**Computed lattice parameter c and density of crystals of the NiAs type**

For 7 crystals of the NiAs type, the table gives the lattice parameter c and density that GPAW 26.7.0 yields at the RPBE level.

| crystal | c (Å) | density (g/cm³) |
|---|---|---|
| InP | 6.6568 | 5.48 |
| ZrN | 5.5100 | 7.15 |
| PtSb | 5.5984 | 12.07 |
| PtSn | 5.5450 | 12.26 |
| IrSn | 5.6788 | 12.79 |
| PtBi | 5.6125 | 13.93 |
| PtPb | 5.5926 | 14.16 |

Across the table, the density gives no clear guide to the lattice parameter c. As is usual for RPBE, the volumes are slightly too large and the densities slightly too low.